## Density of states near the Fermi level, distance to the site's neighbours and change in volume per atom of point defects in crystals that contain germanium

For this report, 12 point defects in crystals that contain germanium were studied. Their density of states near the Fermi level, distance to the site's neighbours and change in volume per atom, as calculated with PBE in GPAW 26.7.0, are shown in the table.

| crystal | crystal structure | defect | DOS within 0.4 eV of the Fermi level (states/eV per atom) | mean distance to neighbours (Å) | change in volume (%) |
|---|---|---|---|---|---|
| Co2Ni2SiGe | Pm | 25% Au | 0.744 | 2.7074 | 6.9 |
| Si2Ge2C | R3m | Bi-doped, cell of 30 atoms | 0.228 | 2.6753 | 2.3 |
| Si4Ge3C | P-43m | Mg-doped, cell of 32 atoms | 0.202 | 2.1525 | 0.9 |
| Si2GeC | R3m | Sb-doped, cell of 28 atoms | 0.236 | 2.5752 | 0.8 |
| Si4GeC3 | Cmm2 | Sb-doped, −3% biaxial strain in the (110) plane, cell of 32 atoms | 0.100 | 2.3455 | 0.8 |
| WGe2 | I4/mmm | 11.1% Ta | 0.306 | 2.7540 | 0.7 |
| SiGeC | C2/m | 8.33% Ga | 0.094 | 2.0362 | 0.3 |
| SiGe2Sn | R3m | Bi-doped, +3% biaxial strain in the (0001) plane, cell of 28 atoms | 0.147 | 2.7762 | 0.2 |
| Si7Ge | R3 | As-doped, cell of 32 atoms | 0.184 | 2.4672 | -0.2 |
| Zr4Co7Ge6 | Im-3m | 25% Hf | 0.521 | 2.8059 | -0.3 |
| Al6SiGe | P-6m2 | 16.7% Zn | 0.400 | 2.8442 | -0.4 |
| Ge | R-3 | Si-doped, cell of 32 atoms | 0.157 | 2.4722 | -0.6 |

Al6SiGe with 16.7% Zn has the largest distance to the site's neighbours in the table (2.8442 Å), while the smallest distance to the site's neighbours belongs to SiGeC with 8.33% Ga (2.0362 Å). There is a general tendency for the distance to the site's neighbours and the density of states near the Fermi level to rise together, so a larger distance to the site's neighbours usually comes with a higher density of states near the Fermi level. Bi-doped SiGe2Sn and Sb-doped Si2GeC go against this tendency. Bi-doped SiGe2Sn has the larger distance to the site's neighbours of the two (2.7762 Å against 2.5752 Å), but its density of states near the Fermi level (0.147 states/eV per atom) is lower than that of Sb-doped Si2GeC (0.236 states/eV per atom). A further exception is Al6SiGe with 16.7% Zn. Its distance to the site's neighbours is larger than that of Co2Ni2SiGe with 25% Au (2.8442 Å compared with 2.7074 Å), yet its density of states near the Fermi level (0.400 states/eV per atom) is lower than that of Co2Ni2SiGe with 25% Au (0.744 states/eV per atom). Co2Ni2SiGe with 25% Au and Bi-doped Si2Ge2C are almost equal in distance to the site's neighbours, at 2.7074 Å and 2.6753 Å, yet they differ clearly in density of states near the Fermi level, which is 0.744 states/eV per atom for Co2Ni2SiGe with 25% Au and 0.228 states/eV per atom for Bi-doped Si2Ge2C. The 5 crystals that contain carbon have a mean distance to the site's neighbours of 2.3569 Å, while the others have a mean distance to the site's neighbours of 2.6896 Å.